# Outward shift of the neighbours and maximum shift of a host atom computed for point defects in crystals that contain phosphorus

Below are calculated values of the outward shift of the neighbours and maximum shift of a host atom for 13 point defects in crystals that contain phosphorus, obtained with MACE-MPA-0 in MACE.

| crystal | crystal structure | defect | mean outward shift of neighbours (Å) | max. shift of a host atom (Å) |
|---|---|---|---|---|
| Al3GaAsP3 | Pmm2 | Al-on-P antisite (site 3 of 3), cell of 32 atoms | 0.154 | 0.190 |
| In3AsP2 | C222 | P vacancy (site 1 of 3), cell of 23 atoms | -0.348 | 0.402 |
| AlGaIn2P4 | P-42m | In-on-Ga antisite, cell of 32 atoms | 0.135 | 0.136 |
| B3AsP2 | P3m1 | B vacancy (next to 1 As and 3 P), cell of 23 atoms | -0.071 | 0.148 |
| GaIn4As2P3 | R3m | Ga-on-In antisite (site 1 of 4), cell of 30 atoms | -0.132 | 0.134 |
| YZnCuP2 | P3m1 | P vacancy (next to 1 Cu and 3 Zn), cell of 29 atoms | -0.274 | 0.314 |
| GaIn5P6 | P-4m2 | In vacancy (site 3 of 3), cell of 23 atoms | -0.231 | 0.233 |
| AlGa2AsP2 | Imm2 | As-on-Ga antisite (next to 4 P), cell of 30 atoms | 0.080 | 0.081 |
| Al4AsP3 | Amm2 | P vacancy (site 1 of 2), cell of 31 atoms | -0.295 | 0.444 |
| GaInAsP | I2_12_12_1 | Ga-on-P antisite, cell of 32 atoms | 0.054 | 0.116 |
| AlGa5P6 | P3m1 | P vacancy (site 5 of 6), cell of 35 atoms | -0.339 | 0.540 |
| AlGa4As4P | R3m | As vacancy (site 1 of 4), cell of 29 atoms | -0.379 | 0.471 |
| Mg2PCl | P3m1 | Mg vacancy (4-fold site), cell of 35 atoms | 0.114 | 0.164 |

Of all the crystals listed, the Al-on-P antisite in Al3GaAsP3 has the largest outward shift of the neighbours (0.154 Å) and the As vacancy in AlGa4As4P the smallest (-0.379 Å). The outward shift of the neighbours and the maximum shift of a host atom broadly move in opposite directions: a larger outward shift of the neighbours usually comes with a smaller maximum shift of a host atom. A counterexample is the Al-on-P antisite in Al3GaAsP3, whose outward shift of the neighbours (0.154 Å) is larger than that of the Ga-on-In antisite in GaIn4As2P3 (-0.132 Å) but whose maximum shift of a host atom (0.190 Å) is larger than the value for the Ga-on-In antisite in GaIn4As2P3 (0.134 Å).